SIESTA calculations with AM05 gave the volume per atom and minimum direct gap of the 12 crystals of three elements set out in the table.

| crystal | structure | volume per atom (Å³) | minimum direct gap (eV) |
|---|---|---|---|
| ZrSi3O8 | P3m1 | 20.2 | 5.1 |
| Si3GeO8 | P3m1 | 18.4 | 4.6 |
| ZrHfO4 | I-4m2 | 14.1 | 4.2 |
| AlGaO3 | R3c | 9.2 | 3.8 |
| ZrTiO4 | Pmma | 12.8 | 2.2 |
| Al3GaP4 | Cm | 20.7 | 1.9 |
| SrSnO3 | cubic perovskite | 13.7 | 1.5 |
| SrSnO3 | I4/mcm | 13.5 | 1.5 |
| Mg3CdO4 | P3m1 | 13.2 | 1.2 |
| TaSbO5 | P2/m | 14.1 | 0.9 |
| Li2GeSe3 | Imm2 | 24.1 | 0.7 |
| Zn5CdO6 | Cm | 12.5 | 0.6 |

In this table there is no clear relation between volume per atom and minimum direct gap. Of the crystals listed, Li2GeSe3 has the largest volume per atom, at 24.1 Å³, whilst AlGaO3 has the smallest, at 9.2 Å³.